In this example we consider 6 crystals of space group Pmmn that contain carbon. For each of them the lattice parameter a, density and lattice parameter b were calculated at the PBEsol level using GPAW, and the results are collected in the following table.

```
crystal	a (Å)	density (g/cm³)	b (Å)
Ti2CN	3.01	5.250	4.249
ZrTiC2	3.17	5.968	4.511
ZrNbC2	3.21	7.347	4.555
ScTaC2	3.18	9.078	4.489
HfNb3C4	3.14	9.318	5.269
ZrHfC2	3.28	9.761	4.640
```

The density ranges from 5.250 g/cm³ for Ti2CN to 9.761 g/cm³ for ZrHfC2. There is a general tendency for the density to be higher where the lattice parameter b is larger. The tendency does not hold for every pair. Compare ZrTiC2 and ScTaC2: ZrTiC2 has the larger lattice parameter b (4.511 Å against 4.489 Å), while its density is lower (5.968 g/cm³ against 9.078 g/cm³).